Calculated maximum gap near the Fermi level and maximum atomic spin moment for point defects in crystals that contain oxygen

Listed below are maximum gap near the Fermi level and maximum atomic spin moment of 14 point defects in crystals that contain oxygen. All values were calculated with PBE using Quantum ESPRESSO 7.5.

```json
[
  {"crystal": "LuY3O6", "crystal structure": "R3", "defect": "Y vacancy (site 3 of 3), cell of 29 atoms", "max. gap near the Fermi level (eV)": 4.18, "max. spin moment of an atom (μB)": 0.551},
  {"crystal": "ZrSiO4", "crystal structure": "I4_1/a", "defect": "Zr vacancy, cell of 23 atoms", "max. gap near the Fermi level (eV)": 3.60, "max. spin moment of an atom (μB)": 0.445},
  {"crystal": "SiO2", "crystal structure": "P4_12_12", "defect": "25% Sb", "max. gap near the Fermi level (eV)": 3.31, "max. spin moment of an atom (μB)": 0.209},
  {"crystal": "MgO", "crystal structure": "I4/mmm", "defect": "P-doped, −1.2% biaxial strain in the (001) plane, cell of 32 atoms", "max. gap near the Fermi level (eV)": 3.15, "max. spin moment of an atom (μB)": 0.303},
  {"crystal": "MgCO3", "crystal structure": "R-3c", "defect": "Li interstitial, cell of 41 atoms", "max. gap near the Fermi level (eV)": 2.89, "max. spin moment of an atom (μB)": 0.217},
  {"crystal": "LiHO", "crystal structure": "–", "defect": "H vacancy, sheet, cell of 23 atoms", "max. gap near the Fermi level (eV)": 2.78, "max. spin moment of an atom (μB)": 0.732},
  {"crystal": "MgZnGe2O6", "crystal structure": "R3", "defect": "25% Ga", "max. gap near the Fermi level (eV)": 2.66, "max. spin moment of an atom (μB)": 0.143},
  {"crystal": "LiAsO3", "crystal structure": "R-3", "defect": "25% Sn", "max. gap near the Fermi level (eV)": 2.59, "max. spin moment of an atom (μB)": 0.158},
  {"crystal": "ScAlO3", "crystal structure": "R3c", "defect": "25% Pb", "max. gap near the Fermi level (eV)": 2.55, "max. spin moment of an atom (μB)": 0.147},
  {"crystal": "Al2GaInO6", "crystal structure": "R3", "defect": "Al vacancy (site 1 of 2), cell of 39 atoms", "max. gap near the Fermi level (eV)": 2.47, "max. spin moment of an atom (μB)": 0.395},
  {"crystal": "HfSi2SnO8", "crystal structure": "I-4m2", "defect": "12.5% B", "max. gap near the Fermi level (eV)": 2.32, "max. spin moment of an atom (μB)": 0.157},
  {"crystal": "Si3GeO8", "crystal structure": "P2/m", "defect": "12.5% N", "max. gap near the Fermi level (eV)": 1.84, "max. spin moment of an atom (μB)": 0.576},
  {"crystal": "MnO", "crystal structure": "R-3m", "defect": "O vacancy, cell of 27 atoms", "max. gap near the Fermi level (eV)": 0.61, "max. spin moment of an atom (μB)": 4.031},
  {"crystal": "Ti3NiO6", "crystal structure": "R3", "defect": "8.33% N", "max. gap near the Fermi level (eV)": 0.23, "max. spin moment of an atom (μB)": 1.108}
]
```

The table shows no clear tendency connecting maximum gap near the Fermi level with maximum atomic spin moment. Maximum gap near the Fermi level ranges from 0.23 eV for Ti3NiO6 with 8.33% N to 4.18 eV for the Y vacancy in LuY3O6.